# Computed elastic constant C12, lattice parameter c and minimum optical phonon frequency for crystals of space group I422

The table that follows gathers 12 crystals of space group I422 together with their elastic constant C12, lattice parameter c and minimum optical phonon frequency. The values are not measured but calculated, with PET-OMAD-S as implemented in UPET 0.3.1.

| crystal | C12 (GPa) | c (Å) | min. optical phonon at Γ (cm⁻¹) |
|---|---|---|---|
| HgRhPb4 | 56 | 5.6269 | 17.68 |
| AuRhPb4 | 61 | 5.7024 | 41.50 |
| Na4MgAg | 14 | 5.5397 | 43.72 |
| KNaAl2Te4 | 17 | 6.8343 | 50.89 |
| In4CuAg | 50 | 5.3812 | 59.33 |
| Na4MgCd | 14 | 5.7319 | 59.84 |
| Hf4ZnSi | 78 | 5.1144 | 86.81 |
| ZnAl4Pt | 83 | 5.0282 | 89.47 |
| ZnAl4Pd | 83 | 5.0138 | 92.96 |
| ZnAl4Cu | 57 | 4.8940 | 113.80 |
| Al4CuIr | 144 | 5.0352 | 114.89 |
| Al4CuRu | 125 | 5.1711 | 142.38 |

Of the crystals in the table, Al4CuRu has the highest minimum optical phonon frequency, 142.38 cm⁻¹, and HgRhPb4 the lowest, 17.68 cm⁻¹. On the whole, crystals with a higher minimum optical phonon frequency have a smaller lattice parameter c, although there are exceptions. A counterexample: KNaAl2Te4 (minimum optical phonon frequency 50.89 cm⁻¹, lattice parameter c 6.8343 Å) and HgRhPb4 (minimum optical phonon frequency 17.68 cm⁻¹, lattice parameter c 5.6269 Å). The minimum optical phonon frequency of KNaAl2Te4 is higher, yet its lattice parameter c is larger.